Table of Fermi velocity and mean nearest-neighbour distance for crystals of space group Pmma

We calculate the Fermi velocity and mean nearest-neighbour distance of 10 crystals of space group Pmma with r2SCAN, using the unnamed code, and collect the results in the table below.

| crystal | mean Fermi velocity (×10⁵ m/s) | mean nearest-neighbour distance (Å) |
|---|---|---|
| ZnCu | 12.47 | 2.5302 |
| ZnPb | 10.87 | 2.8056 |
| MgZn | 10.22 | 2.8087 |
| CuW | 4.85 | 2.6174 |
| FeNi | 4.73 | 2.4700 |
| PtMo | 4.07 | 2.7292 |
| NiW | 4.02 | 2.5913 |
| RuW | 3.97 | 2.6794 |
| VPt | 3.27 | 2.6637 |
| TiPd | 3.22 | 2.7217 |

The mean nearest-neighbour distance is largest for MgZn, at 2.8087 Å, and smallest for FeNi, at 2.4700 Å. In this table the Fermi velocity does not follow the mean nearest-neighbour distance in any clear way.